The table lists distance to the site's neighbours and substitution energy for 8 zinc-doped crystals that contain aluminium, all calculated at the PET-MAD-S 1.6 level with UPET 0.3.1.

```
crystal   crystal structure                                                                 defect  mean distance to neighbours (Å)  substitution energy (eV)
YAl3             Cu3Au type                                             Zn-doped, cell of 32 atoms                            2.994                       0.1
TaAl5CuW             P4/mmm                                             Zn-doped, cell of 32 atoms                            2.759                      -0.6
BaAl4                I4/mmm                                             Zn-doped, cell of 25 atoms                            2.648                      -0.1
AlNi              CsCl type                                             Zn-doped, cell of 32 atoms                            2.503                       0.7
AlCo              CsCl type                                             Zn-doped, cell of 32 atoms                            2.458                       1.2
GaAlAs2                  Cm                                             Zn-doped, cell of 36 atoms                            2.437                       0.5
AlB2                 P6/mmm                                             Zn-doped, cell of 24 atoms                            2.397                       0.8
Al4C3                  C2/m  Zn-doped, +1.2% biaxial strain in the (11-20) plane, cell of 28 atoms                            2.110                       2.5
```

The substitution energy ranges from -0.6 eV for Zn-doped TaAl5CuW to 2.5 eV for Zn-doped Al4C3. Sorting by distance to the site's neighbours puts the crystals roughly, but not strictly, in order of falling substitution energy. Zn-doped YAl3 and Zn-doped TaAl5CuW go against this: Zn-doped YAl3 has the larger distance to the site's neighbours (2.994 Å against 2.759 Å), yet its substitution energy is higher, 0.1 eV against -0.6 eV.

Defect energies are for neutral defects, with atoms exchanged with the pure elements.